The Poisson's ratio, volume per atom and shear modulus given below for 15 crystals of four elements come from calculations with PET-OMat-S in UPET 0.3.1.

```
crystal     structure  Poisson's ratio  volume per atom (Å³)  shear modulus (GPa)
ZrHfNbN3         Imm2            0.298                 11.62               120.51
CdAg2SnSe4       Ama2            0.391                 29.33                 9.34
TiTa2NbO8        Pmmm            0.294                 11.85               104.08
SiGe8SnC2          Cm            0.229                 20.14                46.96
CuAgIrRu         P4mm            0.290                 14.56                84.00
Al4TeSeS2          Pm            0.303                 27.00                15.01
WMoSi2Ge2        Cmmm            0.197                 14.47               138.56
MnCrCd2Pt2         Cm            0.431                 21.23                15.63
MgMnW2O8           P2            0.290                 11.82                62.79
Sc2AgAsSe2      I-4m2            0.438                 28.29                 6.24
CaZnCr4S8       F-43m            0.382                 19.56                19.42
ZrCo6Si5Ge       P6mm            0.243                 12.24               120.68
Zr2Ti5C3N4        R3m            0.240                 10.65               156.42
MgCr4CoO8       F-43m            0.293                 10.91                80.55
CaY2Te3Se          Pm            0.233                 33.07                22.46
```

There is a general tendency for the shear modulus to be lower where the Poisson's ratio is higher. A counterexample is ZrHfNbN3, whose Poisson's ratio (0.298) is higher than that of CaY2Te3Se (0.233) but whose shear modulus (120.51 GPa) is higher than the value for CaY2Te3Se (22.46 GPa).

Calculations of this kind leave open whether every crystal here can be made, and some of them exist only on paper.